Crystals of space group F-43m: volume per atom and formation energy

For 16 crystals of space group F-43m, the volume per atom and formation energy below were computed with SevenNet-0 using SevenNet. Unlike the other columns, the mean atomic mass is fixed by the formula.

```
crystal	volume per atom (Å³)	formation energy (eV/atom)	mean atomic mass (u)
ZnAl4CdO8	10.327	-2.55	29.6
Mn2AlCo	11.830	-0.24	48.9
CaMgRh4O8	12.321	-1.32	43.1
BaMgCdTeO6	13.133	-1.79	49.8
NbMnAlCo	13.389	-0.39	58.4
BaSrMgTeO6	13.463	-2.32	47.3
NaSrLaTeO6	13.656	-2.21	47.3
TiCu2Pt	13.901	-0.46	92.5
KSrHfBiO6	14.632	-2.27	61.0
BaNaZrBiO6	15.059	-2.19	55.7
BaSrDyTaO6	15.251	-3.19	66.4
ZrHfMo4	18.326	-0.26	108.9
LiYRhSb	18.549	-0.79	80.1
LaCdCuPd	21.222	-0.44	105.3
Ga2AsP	22.205	-0.39	61.3
Nb4AlTe8	27.540	-0.47	109.2
```

Nb4AlTe8 has the largest volume per atom in the table, 27.540 Å³, and ZnAl4CdO8 the smallest, 10.327 Å³. Broadly, volume per atom and mean atomic mass rise together, so a larger volume per atom usually means a higher mean atomic mass. The trend fails for Ga2AsP against TiCu2Pt. With the larger volume per atom (22.205 Å³ against 13.901 Å³), Ga2AsP has the lower mean atomic mass (61.3 u against 92.5 u). The same holds for NaSrLaTeO6 relative to BaMgCdTeO6: with 13.656 Å³ against 13.133 Å³, NaSrLaTeO6 has the larger volume per atom, and its mean atomic mass is nevertheless lower, at 47.3 u against 49.8 u. Mean volume per atom: 13.480 Å³ for the 8 crystals that contain oxygen, 18.370 Å³ for the rest. The volume per atom hardly separates NaSrLaTeO6 (13.656 Å³) from TiCu2Pt (13.901 Å³), but the mean atomic mass does: 47.3 u against 92.5 u. Such calculations cannot tell whether each of these crystals can be made. Some exist only on paper.